Crystals that contain titanium: density, density of states near the Fermi level and mean nearest-neighbour distance

MS-B86bl calculations performed in VASP provide the density, density of states near the Fermi level and mean nearest-neighbour distance of the 7 crystals that contain titanium collected here.

```
crystal   structure  density (g/cm³)  DOS within 0.2 eV of the Fermi level (states/eV per atom)  mean nearest-neighbour distance (Å)
TiIr7         Fm-3m             20.6                                                       0.57                               2.7066
TiRh7         Fm-3m             11.6                                                       0.82                               2.6919
TiAlCuRh      F-43m              7.2                                                       0.74                               2.6246
Ti3Cu4       I4/mmm              6.9                                                       0.40                               2.5755
Ti2Pd        P4/nmm              6.8                                                       1.29                               2.6843
Ti2RuSi2     P4/mbm              5.8                                                       0.56                               2.4586
TiSi2          Fddd              4.1                                                       0.35                               2.5353
```

The largest mean nearest-neighbour distance in the table belongs to TiIr7 (2.7066 Å), the smallest mean nearest-neighbour distance to Ti2RuSi2 (2.4586 Å). Density and mean nearest-neighbour distance are positively correlated in this set: crystals whose density is higher mostly have a larger mean nearest-neighbour distance. The trend does not hold for TiAlCuRh and Ti2Pd. Although the density of TiAlCuRh, 7.2 g/cm³, is higher than that of Ti2Pd, 6.8 g/cm³, the mean nearest-neighbour distance of TiAlCuRh (2.6246 Å) is smaller than that of Ti2Pd (2.6843 Å).